## Computed volume per atom and formation energy of selected crystals that contain lead

Listed are 15 crystals that contain lead with their volume per atom and formation energy, as calculated by r2SCAN in the unnamed plane-wave code. Unlike the other values, the mean atomic mass was not calculated but taken from the formula.

```
crystal      structure  volume per atom (Å³)  formation energy (eV/atom)  mean atomic mass (u)
SnPb3Te2Se2        R3m                 31.58                      −0.522                144.18
CdPb3Se4         Pm-3m                 27.94                      −0.632                131.24
Pb2Se3S           Fmm2                 26.43                      −0.406                113.90
Nb2PbC        P6_3/mmc                 16.55                      −0.389                101.26
Zn2Pb2As3P         R3m                 25.88                      −0.080                100.11
Mg2Pb2As3P         R3m                 28.52                      −0.233                 89.84
Si3Ge6SnPb2       P31m                 25.77                       0.215                 87.76
PbO2              Pbcn                 13.70                      −0.967                 79.73
CaPb2Cl6        I4/mmm                 29.18                      −1.682                 74.13
ZrNbPb2O6       P4/mmm                 13.90                      −2.397                 69.45
ZrTiPb2O6         P4mm                 13.69                      −2.629                 64.95
ScNbPb2O6         Amm2                 13.97                      −2.521                 64.83
Nb3SnPb2O9       P-3m1                 13.32                      −2.116                 63.72
Mg2SnPbS4         Cmmm                 22.12                      −0.964                 62.84
ZrAl2PbO6          R32                 10.46                      −2.790                 44.84
```

- At the ends of the range of the volume per atom stand SnPb3Te2Se2 (31.58 Å³) and ZrAl2PbO6 (10.46 Å³).
- On the whole, the volume per atom is larger where the mean atomic mass is higher, although the tendency is not strict.
- An exception is seen for Nb2PbC and CaPb2Cl6: Nb2PbC has the higher mean atomic mass of the two (101.26 u against 74.13 u), yet its volume per atom is smaller (16.55 Å³ against 29.18 Å³).
- A similar mean atomic mass does not imply a similar volume per atom: Nb3SnPb2O9 and Mg2SnPbS4, with 63.72 u and 62.84 u, have a volume per atom of 13.32 Å³ and 22.12 Å³, respectively.
- A mean volume per atom of 13.17 Å³ is obtained for the 6 crystals that contain oxygen, compared with 26.00 Å³ for the rest.